# The surface energy, density of states near the Fermi level, mean nearest-neighbour distance and work function of films that contain copper

We look at the surface energy, density of states near the Fermi level, mean nearest-neighbour distance and work function of 15 films that contain copper. The numbers are calculated, not measured. The method is LDA, and the program is CP2K.

```
crystal         crystal structure    film  surface energy (J/m²)  DOS within 0.2 eV of the Fermi level (states/eV per atom)  mean nearest-neighbour distance (Å)  work function (eV)
Cu2GeSe3(010)                Imm2  17.5 Å                   0.47                                                       0.13                                 2.33                4.85
CuS2(001)                    Pa-3   8.6 Å                   0.48                                                       0.57                                 2.13                5.23
CuSe2(100)                   Pnnm   5.0 Å                   0.65                                                       0.57                                 2.36                5.15
NiCuSb2(10-10)              P-3m1   3.5 Å                   0.80                                                       0.51                                 2.51                4.94
Cu2Sn3(0001)             P6_3/mmc   6.3 Å                   0.86                                                       0.60                                 2.62                4.31
Al4Cu(110)                   Immm   9.0 Å                   0.96                                                       0.38                                 2.64                4.07
CuAg2Sn(100)               Pmn2_1   4.6 Å                   0.96                                                       0.50                                 2.71                4.75
AlCu(11-20)                  R-3m   6.9 Å                   1.36                                                       0.37                                 2.50                4.54
ZrCuSiAs(100)              P4/nmm   3.6 Å                   1.78                                                       0.69                                 2.43                4.95
TiAl2Cu(100)               Pmn2_1   6.2 Å                   1.85                                                       0.64                                 2.53                4.57
Al3CoCu(11-20)               P3m1   8.1 Å                   1.87                                                       0.46                                 2.37                4.75
TiCu2(001)                   Cmcm   8.7 Å                   1.99                                                       0.68                                 2.52                4.82
NiCu(11-20)                  R-3m   8.7 Å                   2.64                                                       1.09                                 2.38                4.85
TiCu(001)                  P4/nmm  11.7 Å                   2.90                                                       1.07                                 2.53                3.97
Ni2Cu3(001)                  C2/m   7.9 Å                   3.00                                                       1.09                                 2.38                4.84
```

The largest work function in the table is that of CuS2(001). The smallest is that of TiCu(001). Look at the mean nearest-neighbour distance and the work function side by side. Where the mean nearest-neighbour distance is larger, the work function is mostly smaller.

An exception appears with NiCuSb2(10-10) and Al3CoCu(11-20). Of the two, NiCuSb2(10-10) has the larger mean nearest-neighbour distance: 2.51 Å versus 2.37 Å. Its work function, however, is larger: 4.94 eV versus 4.75 eV. Split the table into two groups. The 3 crystals that contain titanium average 4.45 eV in work function. The rest average 4.77 eV.